### Computed density and mean nearest-neighbour distance for a set of crystals that contain antimony

Using CP2K at the PBEsol level, we have calculated the density and mean nearest-neighbour distance of 14 crystals that contain antimony. The results are collected in the table below. The column for mean atomic mass is taken from the formula and is not a result of the calculations.

```
crystal                mean atomic mass (u)  density (g/cm³)  mean nearest-neighbour distance (Å)
LuPtSb (half-Heusler)                   164             12.0                                 2.81
HgPd2Sb (Heusler)                       134             12.2                                 2.87
Ta4Fe4BiSb3 (P-43m)                     127             12.0                                 2.57
In3Sb2As (Imm2)                         110              5.5                                 2.72
In4SbAs3 (I-42m)                        101              5.5                                 2.68
V3Sb7 (Im-3m)                           101              7.6                                 2.79
Sb4Te3S3 (Cm)                            97              5.7                                 2.72
Sr2Pd4SbAs2P (P4mm)                      90              7.4                                 2.68
Ga3BSb4 (R3m)                            88              5.5                                 2.53
Al2Ga3Sb4As (Imm2)                       83              4.8                                 2.63
Al2In4B2Sb3As5 (Amm2)                    80              5.2                                 2.39
Ga4SbAs5 (I-4)                           78              5.1                                 2.52
Sr3Al6InCd2Sb3 (P31m)                    75              4.5                                 2.82
B4Sb3As (P-43m)                          60              5.9                                 2.18
```

In broad terms, the mean atomic mass tends to be higher where the density is higher. Comparing Sr2Pd4SbAs2P with In3Sb2As illustrates a departure from the trend. With a density of 7.4 g/cm³ against 5.5 g/cm³, Sr2Pd4SbAs2P might be expected to follow the pattern, yet its mean atomic mass of 90 u is lower than the 110 u found for In3Sb2As.

The lower density of In3Sb2As relative to Sr2Pd4SbAs2P, despite its heavier atoms, arises entirely from its larger volume per atom (33.2 Å³ against 20.2 Å³). Averaged over the 7 crystals that contain arsenic, the density is 5.6 g/cm³. For the other crystals the mean is 8.5 g/cm³.